### Sheets that contain bismuth: calculated electron affinity, ionisation energy and mean nearest-neighbour distance

Listed below are the electron affinity, ionisation energy and mean nearest-neighbour distance of 13 sheets that contain bismuth, as calculated using rev-vdW-DF2 and the VASP 6.6.1 code.

```
crystal	form	electron affinity (eV)	ionisation energy (eV)	mean nearest-neighbour distance (Å)
BiSbS2I2	2 layers	4.257	5.763	2.776
GeBiSbTe4	single layer	4.362	5.260	3.019
Ge2Bi3SbTe8	single layer	4.372	5.306	3.011
AgBiP2Se6	2 layers	4.403	5.658	2.350
BiBr3	single layer	4.413	7.335	2.892
GeSnBi4Te8	single layer	4.475	5.161	3.058
SnBiSbTe4	turned 180°, Te over a deeper Te	4.528	5.011	3.096
BiSbTeSe2	single layer	4.953	5.812	2.916
BiBrO	single layer	5.034	7.460	2.623
Ge2Bi2Se5	2 layers	5.049	5.473	2.846
BiSb3Se6	single layer	5.138	5.738	2.831
GeBi2Te2Se2	single layer	5.169	5.233	2.916
PbBi2Se4	single layer	5.231	6.147	2.952
```

The largest electron affinity in the table is that of PbBi2Se4, at 5.231 eV, whereas BiSbS2I2, at 4.257 eV, has the smallest. In the present data, the ionisation energy gives no reliable indication of the electron affinity. Comparable values of the ionisation energy (5.763 eV for BiSbS2I2, 5.738 eV for BiSb3Se6) are accompanied by distinctly different values of the electron affinity (4.257 eV and 5.138 eV).